## Crystals that contain silver: volume per atom, density of states near the Fermi level and bulk modulus

The volume per atom, density of states near the Fermi level and bulk modulus in this table came from PBEsol calculations run in VASP, one for each of the 12 crystals that contain silver.

```json
[
  {"crystal": "LiAg7", "structure": "Fm-3m", "volume per atom (Å³)": 16.4, "DOS within 0.2 eV of the Fermi level (states/eV per atom)": 0.293, "bulk modulus (GPa)": 102.17},
  {"crystal": "Al6Ag", "structure": "R-3", "volume per atom (Å³)": 16.3, "DOS within 0.2 eV of the Fermi level (states/eV per atom)": 0.360, "bulk modulus (GPa)": 88.18},
  {"crystal": "InAgSe2", "structure": "P3m1", "volume per atom (Å³)": 27.6, "DOS within 0.2 eV of the Fermi level (states/eV per atom)": 0.182, "bulk modulus (GPa)": 50.65},
  {"crystal": "Ag3Hg", "structure": "Cu3Au type", "volume per atom (Å³)": 17.6, "DOS within 0.2 eV of the Fermi level (states/eV per atom)": 0.257, "bulk modulus (GPa)": 109.24},
  {"crystal": "InAg", "structure": "P6/mmm", "volume per atom (Å³)": 22.2, "DOS within 0.2 eV of the Fermi level (states/eV per atom)": 0.357, "bulk modulus (GPa)": 71.52},
  {"crystal": "NbAgRu2", "structure": "Heusler", "volume per atom (Å³)": 15.1, "DOS within 0.2 eV of the Fermi level (states/eV per atom)": 1.219, "bulk modulus (GPa)": 238.42},
  {"crystal": "InCuAg", "structure": "I4mm", "volume per atom (Å³)": 16.5, "DOS within 0.2 eV of the Fermi level (states/eV per atom)": 0.251, "bulk modulus (GPa)": 102.21},
  {"crystal": "InAg3", "structure": "Pmm2", "volume per atom (Å³)": 17.8, "DOS within 0.2 eV of the Fermi level (states/eV per atom)": 0.286, "bulk modulus (GPa)": 102.19},
  {"crystal": "Al3Cu2Ag", "structure": "P2/m", "volume per atom (Å³)": 14.2, "DOS within 0.2 eV of the Fermi level (states/eV per atom)": 0.315, "bulk modulus (GPa)": 114.83},
  {"crystal": "Ag3Bi", "structure": "Cu3Au type", "volume per atom (Å³)": 19.7, "DOS within 0.2 eV of the Fermi level (states/eV per atom)": 0.294, "bulk modulus (GPa)": 90.99},
  {"crystal": "Al2NiAgRu", "structure": "I4mm", "volume per atom (Å³)": 13.4, "DOS within 0.2 eV of the Fermi level (states/eV per atom)": 0.382, "bulk modulus (GPa)": 165.70},
  {"crystal": "BeAgSb", "structure": "P6_3mc", "volume per atom (Å³)": 19.2, "DOS within 0.2 eV of the Fermi level (states/eV per atom)": 0.104, "bulk modulus (GPa)": 58.71}
]
```

NbAgRu2 stood out with the highest bulk modulus of the set, 238.42 GPa, and InAgSe2 with the lowest bulk modulus, 50.65 GPa. When we lined up bulk modulus against volume per atom, the crystals with a higher bulk modulus mostly had a smaller volume per atom, though not in every case. Take Ag3Hg and Al6Ag. Ag3Hg had a higher bulk modulus (109.24 GPa vs. 88.18 GPa) but a larger volume per atom (17.6 Å³ vs. 16.3 Å³), which went against the trend.